The substitution energy, distance to the site's neighbours and change in volume per atom of point defects in crystals that contain oxygen from calculation

Each row of the table is one of 8 point defects in crystals that contain oxygen. The columns give the substitution energy, distance to the site's neighbours and change in volume per atom. All entries were obtained with SevenNet-l3i5 in SevenNet.

\begin{tabular}{lrrrrr}
\hline
crystal & crystal structure & defect & substitution energy (eV) & mean distance to neighbours (Å) & change in volume (\%) \\
\hline
CsO & Immm & Cl-doped, cell of 32 atoms & -1.0 & 3.17 & 9.231 \\
La3AlO & Pm-3m & N-doped, cell of 40 atoms & 2.8 & 2.51 & 0.690 \\
RuO2 & P4\_2/mnm & Si-doped, cell of 24 atoms & 3.5 & 2.23 & 3.695 \\
ReO3 & ReO3 type & F-doped, cell of 32 atoms & -0.9 & 2.00 & 0.675 \\
TaNbO5 & Pm & N-doped, cell of 28 atoms & 5.1 & 1.97 & 0.563 \\
AlGaO3 & R32 & N-doped, cell of 40 atoms & 5.0 & 1.95 & 0.619 \\
SiO2 & P4\_2/mnm & Al-doped, cell of 24 atoms & 0.4 & 1.87 & 1.780 \\
Mg3Zn5O8 & P3m1 & Al-doped, cell of 48 atoms & -2.9 & 1.82 & -0.486 \\
\hline
\end{tabular}

The distance to the site's neighbours ranges from 1.82 Å for Al-doped Mg3Zn5O8 to 3.17 Å for Cl-doped CsO. Crystals with a larger distance to the site's neighbours mostly have a larger change in volume per atom as well. F-doped ReO3 does not fit this pattern when set beside Al-doped SiO2. Its distance to the site's neighbours is larger, 2.00 Å against 1.87 Å. Its change in volume per atom is smaller, 0.675 % against 1.780 %. Defect charge: neutral. Reference for exchanged atoms: the pure elements.